### Crystals of two elements and their calculated band gaps

We used VASP 6.6.1 with G0W0@PBE to calculate the band gaps of 9 crystals of two elements, and the table summarizes what came out. All structures were relaxed with PBEsol before these calculations. The column of mean atomic masses is derived from the formulas, not from the calculations.

\begin{tabular}{lrrr}
\hline
crystal & structure & band gap (eV) & mean atomic mass (u) \\
\hline
BaCl2 & P-62m & 6.7 & 69.41 \\
Na2O & antifluorite & 3.7 & 20.66 \\
BeSe & wurtzite & 4.4 & 43.99 \\
K2Pt & antifluorite & 2.5 & 91.09 \\
YCl3 & P6\_3/m & 6.2 & 48.81 \\
Al4C3 & R-3m & 2.1 & 20.57 \\
SiGe & R3m & 0.9 & 50.36 \\
CuCl & wurtzite & 1.7 & 49.50 \\
MgI2 & P6\_3/mmc & 3.0 & 92.70 \\
\hline
\end{tabular}

BaCl2 stands out with the largest band gap, 6.7 eV, whereas the smallest value, 0.9 eV, is found for SiGe. No consistent trend links the band gap to the mean atomic mass in these data. Taken as a group, the 3 crystals that contain chlorine average 4.9 eV in band gap, against 2.8 eV for all other entries.